For 8 crystals of four elements, the table gives net spin moment per atom, degree of spin polarisation near the Fermi level and density of states near the Fermi level. The values come from TPSS calculations run in VASP 6.6.1. Before these calculations, all structures had been relaxed with PBEsol. The column of mean atomic mass is taken from the formulas alone.

```
crystal,structure,mean atomic mass (u),net moment per atom (μB),degree of spin polarisation (%),DOS within 0.2 eV of the Fermi level (states/eV per atom)
Cs2CoCuF6,Fm-3m,50.23,0.37,80.03,1.34
Cs2CoAgF6,Fm-3m,54.66,0.33,69.95,0.98
Co3Ni3CuPt,P-4m2,76.44,0.91,67.98,1.05
FeCo3Ni3Pt,P-4m2,75.48,1.26,64.12,1.04
CaCo2AsP,I4mm,52.77,0.23,29.01,0.51
CaMn2AsP,I4mm,51.17,0.66,22.81,0.49
CoRuSiGe,Pmn2_1,65.18,0.12,16.36,0.51
MnGa2SiO6,P-6m2,31.85,0.45,4.76,0.15
```

Crystals with a higher degree of spin polarisation near the Fermi level mostly have a higher density of states near the Fermi level as well. Cs2CoAgF6 and Co3Ni3CuPt go against this: Cs2CoAgF6 has the higher degree of spin polarisation near the Fermi level of the two (69.95 % against 67.98 %), yet its density of states near the Fermi level is lower, 0.98 states/eV per atom against 1.05 states/eV per atom. Of all entries, Cs2CoCuF6 has the highest density of states near the Fermi level (1.34 states/eV per atom) and MnGa2SiO6 the lowest (0.15 states/eV per atom).